Here are 8 crystals with the bcc structure. For each I give the density of states near the Fermi level and Fermi velocity as I calculated them at the PW91 level with FLEUR. I should mention that the geometries were relaxed beforehand with PBE.

| crystal | DOS within 0.2 eV of the Fermi level (states/eV per atom) | mean Fermi velocity (×10⁵ m/s) |
|---|---|---|
| Ni | 1.693 | 2.630 |
| Ta | 1.367 | 5.870 |
| Fe | 0.964 | 4.037 |
| Ag | 0.288 | 13.718 |
| Mo | 0.632 | 7.863 |
| Nb | 1.538 | 5.535 |
| Cu | 0.316 | 10.757 |
| Ti | 2.305 | 2.968 |

As far as I can see, Fermi velocity tends to drop as density of states near the Fermi level rises in this set. Ta and Fe don't fit the trend. Although Ta has the higher density of states near the Fermi level (1.367 states/eV per atom versus 0.964 states/eV per atom), its Fermi velocity is higher: 5.870 ×10⁵ m/s against 4.037 ×10⁵ m/s.